## Computed volume per atom, density and net spin moment per atom of crystals that contain platinum

Each row of the table is one of 10 crystals that contain platinum. The columns hold volume per atom, density and net spin moment per atom, and these were computed in VASP with PBEsol.

\begin{tabular}{lrrrr}
\hline
crystal & structure & volume per atom (Å³) & density (g/cm³) & net moment per atom (μB) \\
\hline
Fe3Pt & P-4m2 & 11.978 & 12.567 & 0.000 \\
CoPtB & Fmmm & 10.461 & 14.013 & 0.344 \\
Ni2PdPt2 & Cm & 13.225 & 15.419 & 0.483 \\
Ni2Pt & CdI2 type & 12.277 & 14.087 & 0.523 \\
Fe2Co3Cu2Pt7 & P4mm & 13.166 & 16.046 & 0.980 \\
Mn3Ni8Pt & C2/m & 11.250 & 10.202 & 1.149 \\
Fe3Co4Ni4Pt & Pmm2 & 11.012 & 10.469 & 1.429 \\
FeCo2Pt & Pmm2 & 11.935 & 12.828 & 1.562 \\
MnFe3NiPt3 & P2/m & 13.019 & 13.813 & 1.701 \\
Fe5Co2Ni2Pt & P4/mmm & 11.487 & 10.257 & 1.870 \\
\hline
\end{tabular}

Sorting the rows by density reveals a pattern. Crystals whose density is higher tend to have a volume per atom that is larger, though not in every case. Not every pair fits. Compare CoPtB (density 14.013 g/cm³, volume per atom 10.461 Å³) with Fe3Pt (density 12.567 g/cm³, volume per atom 11.978 Å³). The density is higher for CoPtB, and yet the volume per atom is smaller. We can compute density directly. Take the mean atomic mass in u, divide it by the volume per atom in Å³, and multiply by 1.6605. The result is in g/cm³.